The following data cover 12 crystals that contain scandium. Their mean nearest-neighbour distance, degree of spin polarisation near the Fermi level and density were calculated with r2SCAN, using VASP. The mean atomic mass is not a calculated result but follows from the formula.

<table>
<tr><th>crystal</th><th>structure</th><th>mean nearest-neighbour distance (Å)</th><th>mean atomic mass (u)</th><th>degree of spin polarisation (%)</th><th>density (g/cm³)</th></tr>
<tr><td>Sc3TiO6</td><td>P-62m</td><td>1.969</td><td>27.87</td><td>64.05</td><td>3.268</td></tr>
<tr><td>ScNiO3</td><td>R-3c</td><td>1.938</td><td>30.33</td><td>100.00</td><td>5.207</td></tr>
<tr><td>Sc2NiO4</td><td>I4/mmm</td><td>1.893</td><td>30.37</td><td>4.60</td><td>4.663</td></tr>
<tr><td>YScTi2O6</td><td>P3m1</td><td>2.104</td><td>32.56</td><td>99.99</td><td>4.824</td></tr>
<tr><td>Sc2FeRuO6</td><td>C2/m</td><td>1.956</td><td>34.28</td><td>76.75</td><td>4.773</td></tr>
<tr><td>Sc2TiInO6</td><td>R3</td><td>2.055</td><td>34.86</td><td>100.00</td><td>4.912</td></tr>
<tr><td>LaSc2TiO6</td><td>R3</td><td>2.098</td><td>37.27</td><td>100.00</td><td>4.927</td></tr>
<tr><td>La2ScRuO6</td><td>I4/m</td><td>2.122</td><td>51.98</td><td>99.56</td><td>6.756</td></tr>
<tr><td>ScFeCo</td><td>Imma</td><td>2.575</td><td>53.24</td><td>33.11</td><td>6.212</td></tr>
<tr><td>ScNi3</td><td>Cu3Au type</td><td>2.601</td><td>55.26</td><td>73.94</td><td>7.372</td></tr>
<tr><td>ScCo5</td><td>P6/mmm</td><td>2.451</td><td>56.60</td><td>70.53</td><td>7.264</td></tr>
<tr><td>Sc2TiNbAg4</td><td>Pmm2</td><td>2.898</td><td>82.77</td><td>8.01</td><td>7.423</td></tr>
</table>

Within this set of crystals, the degree of spin polarisation near the Fermi level cannot be read off from the mean atomic mass. Compare ScNiO3 and Sc2NiO4: the mean atomic mass differs little (30.33 u against 30.37 u), while the degree of spin polarisation near the Fermi level differs markedly (100.00 % against 4.60 %). Averaged over the 8 crystals that contain oxygen, the degree of spin polarisation near the Fermi level is 80.62 %. For the others the mean is 46.40 %.